This brief covers 9 single layers. Their work function, band gap, energy above the bulk and mean nearest-neighbour distance, as listed in the table, were calculated with rev-vdW-DF2 in VASP.

\begin{tabular}{lrrrr}
\hline
crystal & work function (eV) & band gap (eV) & energy above the bulk (J/m²) & mean nearest-neighbour distance (Å) \\
\hline
AgF2 & 7.360 & 0.000 & 0.548 & 2.097 \\
CoNiBr4 & 6.022 & 0.000 & 0.236 & 2.536 \\
VSbS4 & 5.887 & 0.000 & 0.306 & 2.407 \\
NbWSe4 & 5.563 & 0.000 & 0.412 & 2.557 \\
NbCrSe4 & 5.299 & 0.000 & 0.386 & 2.516 \\
MnPSe3 & 5.027 & 0.000 & 0.297 & 2.322 \\
ZrMoTe2Se2 & 4.988 & 0.000 & 0.371 & 2.668 \\
TaCrTe4 & 4.842 & 0.000 & 0.389 & 2.711 \\
ZrTe5 & 4.590 & 0.000 & 0.267 & 2.909 \\
\hline
\end{tabular}

No clear relation between energy above the bulk and work function is evident in this table. Of all entries, the energy above the bulk is highest for AgF2, at 0.548 J/m², and lowest for CoNiBr4, at 0.236 J/m².